The table lists ionisation energy and minimum direct gap for 10 films that contain indium. All values were calculated with r2SCAN in the unnamed plane-wave code. Geometries come from a prior relaxation with PBE.

| crystal | crystal structure | film | ionisation energy (eV) | minimum direct gap (eV) |
|---|---|---|---|---|
| ScAlIn2N4(010) | Cm | 5.2 Å | 4.80 | 1.042 |
| GaIn5As6(010) | Cm | 13.0 Å | 5.07 | 0.781 |
| InAs(110) | zinc blende | 6.5 Å | 5.14 | 1.102 |
| In2AsP(11-20) | R3m | 6.4 Å | 5.28 | 1.160 |
| Ga2InSbAs2(11-20) | P3m1 | 4.3 Å | 5.32 | 1.807 |
| In4P3N(11-20) | R3m | 8.1 Å | 5.50 | 1.080 |
| GaIn4P5(11-20) | R3m | 8.3 Å | 5.51 | 1.640 |
| GaIn3N4(010) | Cm | 3.5 Å | 5.55 | 1.607 |
| AlInO3(11-20) | R3m | 9.8 Å | 5.98 | 1.832 |
| Al5InN6(10-10) | P31m | 14.4 Å | 6.25 | 2.909 |

Crystals with a higher ionisation energy mostly have a larger minimum direct gap as well. Compare In4P3N(11-20) with In2AsP(11-20). In4P3N(11-20) has the higher ionisation energy, 5.50 eV against 5.28 eV, and still its minimum direct gap of 1.080 eV is smaller than the 1.160 eV of In2AsP(11-20). The largest minimum direct gap in the table belongs to Al5InN6(10-10), at 2.909 eV, and the smallest to GaIn5As6(010), at 0.781 eV.